The table that follows gives calculated values of distance to the site's neighbours and maximum gap near the Fermi level for 9 point defects in crystals that contain hafnium. All calculations were run in VASP 6.6.1 with PBE.

```
crystal    crystal structure                                                                defect  mean distance to neighbours (Å)  max. gap near the Fermi level (eV)
HfO2                P4_2/nmc  La-doped, +0.75% biaxial strain in the (001) plane, cell of 24 atoms                            2.405                                 4.6
ZrHf3O8                P-4m2                                                              8.33% Ta                            2.012                                 3.9
Li2HfMoO6                 R3                                             W-doped, cell of 40 atoms                            1.942                                 2.5
HfGeO4                I4_1/a                                            Sb-doped, cell of 24 atoms                            2.023                                 2.0
HfAlN2F                P-6m2                                                                25% Zn                            2.104                                 1.6
HfS2                       –                                      I-doped, sheet, cell of 36 atoms                            3.037                                 1.3
HfSi3O8                 P2/m                                                               6.25% N                            1.975                                 1.2
Zr2HfSiO8               Cmmm                                             V-doped, cell of 48 atoms                            2.001                                 0.8
Hf2SN2                 P-3m1                                                               16.7% C                            2.175                                 0.7
```

The distance to the site's neighbours gives little indication of the maximum gap near the Fermi level here. Between ZrHf3O8 with 8.33% Ta and V-doped Zr2HfSiO8, the distance to the site's neighbours hardly differs (2.012 Å compared with 2.001 Å), while the maximum gap near the Fermi level differs markedly (3.9 eV compared with 0.8 eV).